The table below lists the maximum zone-centre phonon frequency without LO shift and elastic constant C13 of 12 crystals that contain silicon. All values were calculated with PET-OMat-S in UPET 0.3.1.

```
crystal      structure  max. phonon at Γ, no LO shift (cm⁻¹)  C13 (GPa)
Lu3Mn3Ga2Si        P-6                                 296.8         66
PdWSi             I4mm                                 301.0        186
Nb2VSi5Ge         I4mm                                 332.5         89
Y2Sc2Si3         P-6m2                                 361.9         41
FeCuSi4           R-3m                                 372.6        112
SrMn2Si2          P4mm                                 378.6         37
NiPd2IrSi2        P3m1                                 381.4        140
Nb2VMoSi8       P4/mmm                                 389.1         96
Ta2VMoSi8       P4/mmm                                 395.0         98
ZrWSi             P3m1                                 412.6        125
Si3SnC2          I-4m2                                 795.1         42
Si5Ge3C4          P3m1                                 819.0         33
```

The elastic constant C13 is highest for PdWSi (186 GPa). It is lowest for Si5Ge3C4 (33 GPa). The maximum zone-centre phonon frequency without LO shift and the elastic constant C13 show no clear relation in this table. Similar maximum zone-centre phonon frequencies without LO shift need not mean similar elastic constants C13. For Lu3Mn3Ga2Si and PdWSi the maximum zone-centre phonon frequency without LO shift is 296.8 cm⁻¹ and 301.0 cm⁻¹, while the elastic constant C13 is 66 GPa and 186 GPa.